A table of surface energy and work function for films with (0001) faces

Each row of the table is one of 10 films with (0001) faces, and the columns give the surface energy and work function. These numbers were not measured but calculated, with PBEsol in Quantum ESPRESSO.

```json
[
  {"crystal": "TaSiGe(0001)", "crystal structure": "P3_212", "film": "8.9 Å", "surface energy (J/m²)": 2.3, "work function (eV)": 4.328},
  {"crystal": "Ti(0001)", "crystal structure": "hcp", "film": "6.9 Å", "surface energy (J/m²)": 2.2, "work function (eV)": 4.546},
  {"crystal": "Zr(0001)", "crystal structure": "hcp", "film": "15.4 Å", "surface energy (J/m²)": 1.8, "work function (eV)": 4.327},
  {"crystal": "Cu(0001)", "crystal structure": "P6_3/mmc", "film": "4.1 Å", "surface energy (J/m²)": 1.6, "work function (eV)": 4.873},
  {"crystal": "Pd(0001)", "crystal structure": "hcp", "film": "11.4 Å", "surface energy (J/m²)": 1.6, "work function (eV)": 5.437},
  {"crystal": "Sc(0001)", "crystal structure": "hcp", "film": "10.2 Å", "surface energy (J/m²)": 1.4, "work function (eV)": 3.545},
  {"crystal": "MoSn2(0001)", "crystal structure": "P6_222", "film": "9.9 Å", "surface energy (J/m²)": 1.3, "work function (eV)": 4.259},
  {"crystal": "TlMo3Te3(0001)", "crystal structure": "P6_3/m", "film": "6.8 Å", "surface energy (J/m²)": 0.9, "work function (eV)": 4.354},
  {"crystal": "Mg(0001)", "crystal structure": "R-3m", "film": "5.2 Å", "surface energy (J/m²)": 0.7, "work function (eV)": 3.837},
  {"crystal": "Te(0001)", "crystal structure": "P3_121", "film": "14.0 Å", "surface energy (J/m²)": 0.6, "work function (eV)": 4.761}
]
```

The crystal with the largest work function is Pd(0001) (5.437 eV), and the one with the smallest work function is Sc(0001) (3.545 eV). It is natural to ask whether the surface energy and the work function are linked. For the crystals in this table, there is no clear sign that they are.